### Crystals of space group Pnnm that contain carbon: volume per atom and lattice parameter c

Using VASP 6.6.1 with PBE, we computed the volume per atom and lattice parameter c of 12 crystals of space group Pnnm that contain carbon. The results are listed in the table. Unlike the other columns, the mean atomic mass did not come from the calculations, since it follows from the formula alone.

```
crystal	volume per atom (Å³)	c (Å)	mean atomic mass (u)
V2CoBC	9.18	3.02	37
V2CoC2	8.92	3.00	37
VCrCoC2	8.72	2.96	37
V2FeC2	8.96	2.95	36
Co2C	9.11	2.87	43
Cr2RuBC	9.61	2.87	46
VAuMoC2	11.63	2.85	74
Fe2RuBC	9.25	2.80	47
VCrIrC2	10.07	2.75	64
CrB2C2	8.00	2.74	20
NiB2C2	8.27	2.72	21
Fe2NiC2	8.80	2.68	39
```

No clear relation between volume per atom and lattice parameter c could be seen in this table.